Given below are maximum shift of a host atom and defect formation energy of 7 indium interstitials, as calculated with PET-OMat-S using UPET 0.3.1.

| crystal | crystal structure | defect | max. shift of a host atom (Å) | defect formation energy (eV) |
|---|---|---|---|---|
| InSb | zinc blende | In interstitial, cell of 33 atoms | 0.157 | 1.47 |
| InAs | wurtzite | In interstitial, cell of 37 atoms | 0.194 | 1.88 |
| In2AsP | P3m1 | In interstitial, cell of 33 atoms | 0.264 | 1.76 |
| Ga3InSb2As2 | Pmm2 | In interstitial, cell of 33 atoms | 0.275 | 1.96 |
| AlInSn2O6 | R3 | In interstitial, cell of 41 atoms | 1.011 | 2.81 |
| GaIn4P5 | R3m | In interstitial, cell of 31 atoms | 1.310 | 2.65 |
| ScAlInAs3 | P3m1 | In interstitial, cell of 25 atoms | 2.236 | 0.97 |

No consistent trend links the maximum shift of a host atom to the defect formation energy across these crystals.

The defects carry no charge. Atoms are exchanged with the pure elements in the energies given.